**Maximum zone-centre phonon frequency without LO shift, mean nearest-neighbour distance and minimum direct gap computed for a set of crystals that contain copper**

The table lists the maximum zone-centre phonon frequency without LO shift, mean nearest-neighbour distance and minimum direct gap of 6 crystals that contain copper, calculated with PBEsol in VASP.

```
crystal     structure  max. phonon at Γ, no LO shift (cm⁻¹)  mean nearest-neighbour distance (Å)  minimum direct gap (eV)
TaNbCu6Te8      P-42m                                263.87                                2.586                     1.26
Mg2GaCuSe4      I-42m                                302.40                                2.457                     0.95
YCuSO           P-6m2                                477.89                                2.137                     1.54
Cu2PbO2      I4_1/amd                                602.24                                1.958                     1.00
GaInCu2O4        R-3m                                724.29                                1.899                     0.98
GaCuO2       P6_3/mmc                                748.86                                1.882                     1.65
```

The largest mean nearest-neighbour distance was found for TaNbCu6Te8, at 2.586 Å. The smallest mean nearest-neighbour distance belonged to GaCuO2, at 1.882 Å. The ordering by mean nearest-neighbour distance was exactly the reverse of the ordering by maximum zone-centre phonon frequency without LO shift.